**Band gaps of crystals that contain mercury: Calculated Values**

For 10 crystals that contain mercury, the band gaps were calculated with r2SCAN using VASP 6.6.1, and the table gives the results. Before these calculations, all structures had been relaxed with PBEsol. The mean atomic mass comes from the chemical formula, not from the calculations.

\begin{tabular}{lrrr}
\hline
crystal & structure & band gap (eV) & mean atomic mass (u) \\
\hline
Hg4As & R-3m & 0.00 & 175 \\
GaInHgSe4 & Aem2 & 0.69 & 100 \\
Hg4Se3S & P-43m & 0.00 & 134 \\
ZnHgSe2 & P3m1 & 0.30 & 106 \\
HgPdP4 & Pc & 0.46 & 72 \\
Mg2In2HgSn & Pm & 0.00 & 100 \\
Hg5TeSe4 & I-4m2 & 0.00 & 145 \\
Mg3Hg2SeS4 & R3m & 0.59 & 68 \\
HgTe & P6\_3mc & 0.00 & 164 \\
CdHgSeS & P3m1 & 0.25 & 106 \\
\hline
\end{tabular}

Crystals with a larger band gap mostly have a lower mean atomic mass. The tendency fails for ZnHgSe2 and Mg2In2HgSn. Although ZnHgSe2 has the larger band gap, 0.30 eV against 0.00 eV, its mean atomic mass of 106 u is higher than the 100 u of Mg2In2HgSn.